**Crystals of space group P4/mmm compared by Fermi velocities**

GPAW calculations with PBE gave the Fermi velocities of the 20 crystals of space group P4/mmm in the table. The calculations use structures relaxed previously with PBEsol. The mean atomic mass follows directly from each formula and is not an output of the calculations.

\begin{tabular}{lrr}
\hline
crystal & mean Fermi velocity (×10⁵ m/s) & mean atomic mass (u) \\
\hline
Al3Cu & 11.1 & 36 \\
Al2NiCu & 8.8 & 44 \\
InTlP2 & 8.3 & 95 \\
CdSnS2 & 7.1 & 74 \\
TiTaC2 & 7.0 & 63 \\
ZnNiCu2 & 6.7 & 63 \\
AlCuPt2 & 6.0 & 120 \\
Al2NiRu & 5.3 & 53 \\
NbSF2 & 5.0 & 41 \\
Zn2AuRe & 4.5 & 128 \\
Hf2CoCu & 3.8 & 120 \\
ScTlTe2 & 3.8 & 126 \\
AlRh2Ir & 3.7 & 106 \\
WSi2 & 3.6 & 80 \\
TiNbRu2 & 3.5 & 86 \\
HfRuN2 & 3.3 & 77 \\
CoSi2 & 3.1 & 38 \\
TiAlCo2 & 3.0 & 48 \\
Ti2CoCu & 2.7 & 55 \\
Cu2PtRh & 2.4 & 106 \\
\hline
\end{tabular}

A plot of mean atomic mass against Fermi velocity for these crystals would show scatter rather than a trend. The Fermi velocity ranges from 2.4 ×10⁵ m/s for Cu2PtRh to 11.1 ×10⁵ m/s for Al3Cu.